# Overview of mean nearest-neighbour distance and effective hole mass in crystals that contain molybdenum

For this table we calculated the mean nearest-neighbour distance and effective hole mass of 12 crystals that contain molybdenum, using rev-vdW-DF2 as implemented in VASP.

```
crystal     structure  mean nearest-neighbour distance (Å)  hole mass (mₑ)
WMoSe2S2        P-6m2                                2.478            0.81
Mo4Te5SeS2         Cm                                2.558            1.62
WMoSe4           C2/m                                2.542            0.97
WMoSe4           Pmma                                2.542            0.98
W3MoS8          P-6m2                                2.413            0.73
WMoS4            Pmmn                                2.411            0.74
Mo4Te7Se           Pm                                2.684            2.03
WMoSe3S        P2_1/m                                2.476            0.94
WMo2Se2S4        P3m1                                2.443            0.95
Mo2Te3Se         Pmm2                                2.666            1.51
Mo4TeSe3S4         Pm                                2.469            1.01
Mo4Te5Se2S         Cm                                2.593            1.52
```

On the whole, effective hole mass and mean nearest-neighbour distance rise together here: a larger effective hole mass usually comes with a larger mean nearest-neighbour distance. An example that goes the other way: the effective hole mass of Mo4Te5SeS2 (1.62 mₑ) is larger than that of Mo2Te3Se (1.51 mₑ), and still Mo4Te5SeS2 has a smaller mean nearest-neighbour distance, 2.558 Å compared with 2.666 Å. The mean effective hole mass is 1.54 mₑ for the 5 crystals that contain tellurium and 0.87 mₑ for all the others. If you sort by effective hole mass, Mo4Te7Se comes out on top with 2.03 mₑ, while W3MoS8 sits at the bottom with 0.73 mₑ. The calculations do not tell us which of these crystals can be made, and a few of them have only been studied on paper.